**Computed transverse speed of sound, maximum zone-centre phonon frequency without LO shift and minimum optical phonon frequency for crystals of four elements**

All entries in the table come from PBEsol calculations in the unnamed code and give the transverse speed of sound, maximum zone-centre phonon frequency without LO shift and minimum optical phonon frequency of 11 crystals of four elements.

```
crystal     structure  transverse speed of sound (km/s)  max. phonon at Γ, no LO shift (cm⁻¹)  min. optical phonon at Γ (cm⁻¹)
Nb2VCN2          Amm2                               5.1                                615.58                           226.09
Nb2WCN2          Amm2                               4.8                                651.03                           223.49
Y2ScAlO6         C2/m                               3.9                                723.72                            34.49
Lu2ScAlO6        C2/m                               3.0                                722.19                           -69.02
TiTaW2Si4        Pmm2                               3.0                                422.41                            41.34
AlIn2AsP2          Cm                               2.8                                413.46                            59.49
LiYRhSb         F-43m                               2.7                                344.22                           136.84
Mg2ZnCdO4        P3m1                               2.6                                604.96                            49.15
LiLuRhSb        F-43m                               2.4                                352.73                           145.99
AlGaInSb3          Cm                               2.3                                305.70                            44.63
CuAuPd4Sn2       Pmmm                               1.7                                201.18                            55.48
```

The transverse speed of sound is highest for Nb2VCN2, at 5.1 km/s, and lowest for CuAuPd4Sn2, at 1.7 km/s. A higher maximum zone-centre phonon frequency without LO shift mostly goes with a higher transverse speed of sound, though not in every case.

The trend does not hold for Y2ScAlO6 and Nb2VCN2, among others: Y2ScAlO6 has the higher maximum zone-centre phonon frequency without LO shift of the two (723.72 cm⁻¹ against 615.58 cm⁻¹) but a lower transverse speed of sound (3.9 km/s against 5.1 km/s). Nb2VCN2 and Mg2ZnCdO4 nearly match in maximum zone-centre phonon frequency without LO shift (615.58 cm⁻¹, 604.96 cm⁻¹) but not in transverse speed of sound (5.1 km/s, 2.6 km/s). Negative entries in the phonon table denote imaginary frequencies. Such modes indicate that the structure is not stable in this form.